In this example we computed the lattice parameter a and density of 16 crystals of space group Pmc2_1. Every calculation used HSE06 and was run in the unnamed code.

```
crystal,a (Å),density (g/cm³)
CoNiSi2,3.211,6.2
NiIrSi2,3.244,9.8
NiPdSi2,3.303,7.0
CoNiGe2,3.356,8.4
CoPtSi2,3.358,9.9
NiPdGe2,3.412,8.8
NiPtSi2,3.420,9.7
NiIrGe2,3.495,11.5
PdPtSi2,3.521,10.0
PtIrSi2,3.526,12.7
NiPtGe2,3.528,11.3
PdIrGe2,3.610,11.8
HfTiO4,3.872,4.4
ZrTiO4,3.874,3.0
Al4RuOs,4.149,8.0
Cs2Sn2Br5Cl,4.511,4.1
```

We also compared the density with the lattice parameter a, but in this table the two showed no clear relation. The lattice parameter a was largest for Cs2Sn2Br5Cl at 4.511 Å and smallest for CoNiSi2 at 3.211 Å. The 8 crystals that contain nickel had a mean lattice parameter a of 3.371 Å. For the other crystals the mean was 3.803 Å.